# Crystals that contain copper: mean nearest-neighbour distance and Fermi velocity

This table summarizes mean nearest-neighbour distance and Fermi velocity of 19 crystals that contain copper, as computed at the PBE+D3(BJ) level with GPAW 26.7.0.

| crystal | structure | mean nearest-neighbour distance (Å) | mean Fermi velocity (×10⁵ m/s) |
|---|---|---|---|
| CuI | rock salt | 2.822 | 3.918 |
| ZnCuS2 | P-4m2 | 2.271 | 3.391 |
| Al3Cu | P-3m1 | 2.640 | 10.021 |
| LiLuCu2 | Heusler | 2.757 | 5.432 |
| Al3Cu | P4/mmm | 2.638 | 11.051 |
| Al2Cu | antifluorite | 2.475 | 11.475 |
| MgCuPBr | R3m | 2.445 | 5.687 |
| AlCuAsI | R3m | 2.507 | 7.191 |
| CuCl2 | fluorite | 2.640 | 1.688 |
| CuBrCl | Cm | 2.332 | 3.076 |
| CuBiO2 | P4mm | 2.124 | 5.135 |
| MgCuPCl | R3m | 2.370 | 6.148 |
| CuSe3 | P4/mmm | 2.416 | 11.685 |
| GaCuS2 | P4/mmm | 2.469 | 6.988 |
| LuInCu2 | Heusler | 2.799 | 7.237 |
| LaCu2 | P6/mmm | 2.695 | 5.226 |
| AlCuAsBr | R3m | 2.461 | 5.962 |
| MgCuPI | R3m | 2.545 | 3.183 |
| CuI2 | P4/mmm | 2.604 | 5.513 |

The largest mean nearest-neighbour distance in the table belongs to CuI (2.822 Å), the smallest to CuBiO2 (2.124 Å). No clear relation between mean nearest-neighbour distance and Fermi velocity is apparent in this table.